Here we list 18 crystals that contain fluorine together with their volume per atom and maximum zone-centre phonon frequency without LO shift. The values are results of r2SCAN+D3(BJ) calculations that we run in the unnamed plane-wave code.

```
crystal           structure  volume per atom (Å³)  max. phonon at Γ, no LO shift (cm⁻¹)
BiTeF                P6_3mc                27.001                                216.47
BaClF                P4/nmm                23.085                                288.69
SrClF                P4/nmm                19.495                                318.76
CaClF                P4/nmm                16.822                                353.86
SrCa2F6              I4/mmm                14.168                                416.71
SnBr2F2                Cmmm                27.589                                433.13
SnF4                   C2/c                11.477                                545.77
BaTiF6                 R-3m                14.134                                622.13
TiZnF6                  R-3                12.419                                653.96
Cs2SiF6               Fm-3m                19.081                                720.90
C4S3F4                  P-1                15.785                               1531.21
C5F4                 P2_1/c                12.009                               1686.10
C11F7                  C2/m                12.087                               2294.46
H3CF                 P2_1/c                 8.864                               3163.82
PH20C20S12O4F6          P-1                11.694                               3167.45
SnAs2H22C16Br6F2        P-1                13.606                               3207.04
H6C14SN2OF2             P-1                10.950                               3208.89
H3C8NOF2             P2_1/c                10.007                               3454.07
```

- Most crystals that have a larger volume per atom show a lower maximum zone-centre phonon frequency without LO shift.
- One departure is seen for SnAs2H22C16Br6F2, whose volume per atom of 13.606 Å³ is larger than the 11.477 Å³ of SnF4, while its maximum zone-centre phonon frequency without LO shift of 3207.04 cm⁻¹ is higher than the 545.77 cm⁻¹ of SnF4.
- The 5 crystals that contain hydrogen have a mean maximum zone-centre phonon frequency without LO shift of 3240.25 cm⁻¹, the others one of 775.55 cm⁻¹.